The table lists the elastic constant C33, volume per atom and Poisson's ratio of 19 crystals of space group P3m1 that contain lead, calculated with MACE-MPA-0 in MACE.

```
crystal     C33 (GPa)  volume per atom (Å³)  Poisson's ratio
SiSn3Pb2           55                34.972           0.3660
Ge3Sn5Pb4          49                34.713           0.4045
MgSnPbTe3          65                31.724           0.2768
Ge7Sn2Pb3          59                29.634           0.3579
SnPb2SeS2          58                27.492           0.3089
MgSnPbSe3          80                26.346           0.3060
Ge5Pb             102                26.121           0.3059
Ge7Pb             114                25.484           0.2941
Ge3Pb2C            73                24.772           0.3623
MgSnPbS3           95                23.371           0.3061
GeSnPbC            79                22.891           0.4013
GePb3C2            81                22.650           0.3606
PtSnPbC           155                21.515           0.3795
GeSnPb7C7          85                19.988           0.3917
SiGePbC           135                19.970           0.3601
Ta4SnPbC4         186                16.713           0.4098
Hf2SnPb3O9        206                14.540           0.2870
Si5SnPbC5         128                14.292           0.3188
Si6GePb2C7        172                13.595           0.3860
```

The elastic constant C33 and the volume per atom largely move in opposite directions. Compare Ge5Pb with GeSnPbC: Ge5Pb has the higher elastic constant C33 (102 GPa versus 79 GPa) but the larger volume per atom (26.121 Å³ versus 22.891 Å³). The elastic constant C33 decreases steadily along MgSnPbS3 95 GPa, MgSnPbSe3 80 GPa, MgSnPbTe3 65 GPa, where only one element moves down its group.